# Calculated lattice parameter a, transverse speed of sound and Poisson's ratio for crystals with the Heusler structure

The table lists lattice parameter a, transverse speed of sound and Poisson's ratio for 10 crystals with the Heusler structure, calculated with PBEsol in the unnamed code.

```
crystal   a (Å)  transverse speed of sound (km/s)  Poisson's ratio
Ac2ZnHg  7.8211                             1.485            0.306
LuYCu2   6.7629                             2.206            0.288
FeRu2Pb  6.2426                             2.432            0.339
TaFeRu2  6.1042                             2.932            0.314
AlFe2Mo  5.7812                             2.988            0.366
AlCuRu2  5.9017                             3.273            0.308
V2FeW    5.8903                             3.289            0.297
TaAlRu2  6.1236                             3.455            0.270
Al2CoRu  5.8120                             4.047            0.258
LiCo2Si  5.4010                             4.444            0.228
```

In most cases, the transverse speed of sound decreases as the lattice parameter a increases. The trend does not hold for TaAlRu2 and AlFe2Mo. With 6.1236 Å against 5.7812 Å, the lattice parameter a of TaAlRu2 is larger, while its transverse speed of sound, 3.455 km/s against 2.988 km/s, is higher. The lattice parameter a ranges from 5.4010 Å for LiCo2Si to 7.8211 Å for Ac2ZnHg.